**Density, volume per atom and minimum direct gap of crystals that contain silicon from calculation**

The density, volume per atom and minimum direct gap in this table belong to 14 crystals that contain silicon and result from calculations with PBEsol+D3 in SIESTA 5.4.2. The column with the mean atomic mass follows from the formula and does not depend on the calculations.

```
crystal           density (g/cm³)  mean atomic mass (u)  volume per atom (Å³)  minimum direct gap (eV)
SiO2 (I4_1/amd)              3.87                 20.03                   8.6                    6.702
SiO2 (P6_222)                2.42                 20.03                  13.7                    5.920
Si2N2O (Cmc2_1)              2.85                 20.04                  11.7                    5.306
SiO2 (rutile)                4.24                 20.03                   7.8                    5.264
Si3N4 (P6_3/m)               3.18                 20.04                  10.5                    4.248
SiC (wurtzite)               3.20                 20.05                  10.4                    3.835
SiC (P6_3mc)                 3.19                 20.05                  10.4                    3.244
SiGeO4 (Cmmm)                5.25                 27.45                   8.7                    2.675
SiGe3O8 (Immm)               5.69                 31.16                   9.1                    1.910
SiGe3O8 (C2/m)               5.68                 31.16                   9.1                    1.799
SiO2 (fluorite)              4.23                 20.03                   7.9                    1.750
Si2PbC3 (P3m1)               6.47                 49.90                  12.8                    1.483
ZnCdSi2As4 (I-4)             4.95                 66.71                  22.4                    1.000
CdSiAs2 (I-42d)              5.11                 72.58                  23.6                    0.773
```

You can see a tendency for the density to be lower where the minimum direct gap is larger. Compare SiGe3O8 (Immm) and ZnCdSi2As4: the minimum direct gap is 1.910 eV for SiGe3O8 (Immm) and 1.000 eV for ZnCdSi2As4, while the density is 5.69 g/cm³ and 4.95 g/cm³. So SiGe3O8 (Immm) has the larger minimum direct gap but a higher density. The density ranges from 2.42 g/cm³ for SiO2 (P6_222) up to 6.47 g/cm³ for Si2PbC3. Averaged over the 3 crystals that contain germanium, the density comes to 5.54 g/cm³. The other crystals give a mean of 3.97 g/cm³.